## Crystals of space group P-4 that contain oxygen and their lattice parameters c

For this table we took 8 crystals of space group P-4 that contain oxygen and ran SevenNet-0 calculations in SevenNet to get their lattice parameters c. We did not compute the mean atomic mass. We just read it off the chemical formula.

```
crystal          c (Å)  mean atomic mass (u)
LiI3O8          6.0430                  43.0
NaLiI6O16       6.0982                  43.6
NaI3O8          6.1037                  44.3
Si6GeCO16       7.1511                  21.2
TiSi3O8         7.7482                  21.7
LaSc2Al2Bi3O12  7.9211                  55.1
La3Sc2Al2BiO12  7.9229                  48.1
Ti3SnO8         8.5195                  32.5
```

The lattice parameters c and mean atomic masses in the table did not line up in any clear way. When we split the table, the 3 crystals that contain iodine averaged a lattice parameter c of 6.0816 Å and the rest one of 7.8526 Å. Of all the crystals, Ti3SnO8 had the largest lattice parameter c, 8.5195 Å, and LiI3O8 had the smallest lattice parameter c, 6.0430 Å.